### Calculated band gap and maximum atomic spin moment of sheets that contain nickel

Here we compare 6 sheets that contain nickel. For each, the table gives the band gap and maximum atomic spin moment. These were calculated with LDA, using CP2K 2026.2. These calculations use structures that were relaxed with rev-vdW-DF2.

\begin{tabular}{lrrr}
\hline
crystal & form & band gap (eV) & max. spin moment of an atom (μB) \\
\hline
NiH2O2 & single layer & 1.11 & 1.58 \\
NiIBr & 2 layers & 0.00 & 0.00 \\
MnNiSe2 & 2 layers & 0.00 & 3.61 \\
NiI2 & single layer & 0.17 & 1.17 \\
MnNiTe2 & single layer & 0.00 & 3.72 \\
V2NiO6 & 2 layers & 0.59 & 1.47 \\
\hline
\end{tabular}

Compare the band gap with the maximum atomic spin moment. No clear pattern connects the two in this table.